### Films that contain hafnium, work function and density of states near the Fermi level

The work function and density of states near the Fermi level in this table come from PBEsol calculations in SIESTA 5.4.2 and cover 6 films that contain hafnium. The crystal structures were relaxed with PBE before these calculations.

| crystal | crystal structure | film | work function (eV) | DOS within 0.2 eV of the Fermi level (states/eV per atom) |
|---|---|---|---|---|
| Hf4ZnCuPt2(110) | – | 9 Å, Zn at the surface | 3.965 | 0.971 |
| HfTi2N3(110) | I4/mmm | 6.5 Å | 2.597 | 0.359 |
| HfTiN2(110) | P4/mmm | 4.4 Å | 2.075 | 0.515 |
| Hf5C2N3(100) | R-3m | 5.6 Å | 4.632 | 0.547 |
| HfTa3NbC5(100) | – | 9 Å, Hf at the surface | 3.439 | 0.409 |
| HfWN2(11-20) | P-6m2 | 8.9 Å | 3.767 | 0.518 |

On the whole, work function rises with density of states near the Fermi level in this table, with some exceptions. One exception is Hf4ZnCuPt2(110): its density of states near the Fermi level is higher than that of Hf5C2N3(100) (0.971 states/eV per atom against 0.547 states/eV per atom), yet its work function is smaller (3.965 eV against 4.632 eV).

HfTiN2(110) and HfWN2(11-20) are close in density of states near the Fermi level, at 0.515 states/eV per atom and 0.518 states/eV per atom, yet their work functions are 2.075 eV and 3.767 eV. The largest work function in the table belongs to Hf5C2N3(100) (4.632 eV), the smallest to HfTiN2(110) (2.075 eV).